**Table of mean nearest-neighbour distance and Fermi velocity for crystals of space group R-3m that contain carbon**

The following table contains the mean nearest-neighbour distance and Fermi velocity of 12 crystals of space group R-3m that contain carbon. These values were obtained by calculation with HSE06, run in the unnamed code.

```
crystal  mean nearest-neighbour distance (Å)  mean Fermi velocity (×10⁵ m/s)
ZrTaC2                                2.2594                            8.81
Hf2GaC                                2.4339                            7.39
Hf2C                                  2.2635                            4.67
Ti2AlC                                2.2920                            5.97
Hf2AlC                                2.4481                            7.54
Zr2C                                  2.2852                            5.01
V2GaC                                 2.1721                            4.46
TiVC2                                 2.0863                            5.42
Lu2C                                  2.4206                            2.13
Ta2C                                  2.1707                            4.30
TaVC2                                 2.1288                            6.46
Nb2GaC                                2.3375                            6.04
```

The largest mean nearest-neighbour distance in the table was that of Hf2AlC (2.4481 Å), and the smallest was that of TiVC2 (2.0863 Å). The values did not reveal any clear connection between the Fermi velocity and the mean nearest-neighbour distance.